For 13 crystals that contain terbium, we calculated the volume per atom and net spin moment per atom outside the frozen 4f shells with PBE in VASP, and the results are collected below. The mean atomic mass depends only on the formula, so it is not an outcome of the calculations.

```
crystal	volume per atom (Å³)	net moment per atom, without frozen 4f (μB)	mean atomic mass (u)
TbFe3NiC (P6/mmm)	12.4	0.811	66
TbFe10Ge2 (P4/nmm)	13.2	1.645	66
Tb4Fe13B4 (Cmmm)	14.2	1.197	67
Tb2Fe11Ni6 (R-3m)	13.2	1.519	68
TbGa6Co6 (Immm)	13.7	0.231	72
TbFe11Re (Imm2)	12.9	1.648	74
TbAlFe2 (P-3m1)	16.5	0.907	74
Tb3Mn4Si2Ge2 (Immm)	18.4	0.989	82
CaTbFe (Pnma)	27.2	0.000	85
Tb3Co4Ge4 (Fmm2)	17.4	0.000	91
TbHo2Cr2Ge2 (Pbcm)	21.5	0.000	105
Tb3VPdC (P2_1)	20.9	0.000	108
Tb5Er3Co2Pb2 (F-43m)	26.2	0.000	152
```

On the whole, crystals with a larger net spin moment per atom outside the frozen 4f shells have a smaller volume per atom, though the trend is not strict. Comparing Tb4Fe13B4 and TbFe3NiC shows an exception. The net spin moment per atom outside the frozen 4f shells is larger for Tb4Fe13B4 (1.197 μB) than for TbFe3NiC (0.811 μB). The volume per atom, however, is larger for Tb4Fe13B4 (14.2 Å³) than for TbFe3NiC (12.4 Å³). Another counter-example: although Tb3Mn4Si2Ge2 has a larger net spin moment per atom outside the frozen 4f shells than TbGa6Co6 (0.989 μB and 0.231 μB respectively), its volume per atom is larger, at 18.4 Å³ compared with 13.7 Å³. Averaged over the 7 entries that contain iron, the net spin moment per atom outside the frozen 4f shells comes to 1.104 μB, against 0.203 μB for the remaining crystals.